## Results for point defects in crystals that contain niobium: maximum atomic spin moment and density of states near the Fermi level

We report the maximum atomic spin moment and density of states near the Fermi level of 10 point defects in crystals that contain niobium. All values were computed with PBEsol in SIESTA 5.4.2.

| crystal | crystal structure | defect | max. spin moment of an atom (μB) | DOS within 0.4 eV of the Fermi level (states/eV per atom) |
|---|---|---|---|---|
| NbCo2 | cubic Laves | Nb vacancy, cell of 23 atoms | 0.002 | 1.4 |
| NbCo4Mo | F-43m | 25% Fe | 1.776 | 1.4 |
| Nb3Pt | Pm-3n | 12.5% Fe | 1.344 | 1.0 |
| NbMnC | Pnc2 | B-doped, cell of 24 atoms | 1.724 | 0.7 |
| Ti2NbMoN4 | P3m1 | Nb-on-Ti antisite (site 1 of 2), cell of 32 atoms | 0.001 | 0.5 |
| NbFeF6 | Fm-3m | Nb vacancy, cell of 31 atoms | 3.906 | 0.3 |
| NbV3O8 | Cmmm | V vacancy (site 2 of 2), cell of 23 atoms | 0.698 | 0.3 |
| NbVO4 | I4_1md | Nb vacancy, cell of 35 atoms | 1.523 | 0.3 |
| Ba2NbFeO6 | P4/mmm | Ba vacancy, cell of 29 atoms | 3.434 | 0.2 |
| Hf2NbVO8 | Cmm2 | Hf vacancy (site 2 of 2), cell of 23 atoms | 0.000 | 0.0 |

The maximum atomic spin moment spans from 0.000 μB for the Hf vacancy in Hf2NbVO8 to 3.906 μB for the Nb vacancy in NbFeF6. We find no clear trend between the maximum atomic spin moment and the density of states near the Fermi level.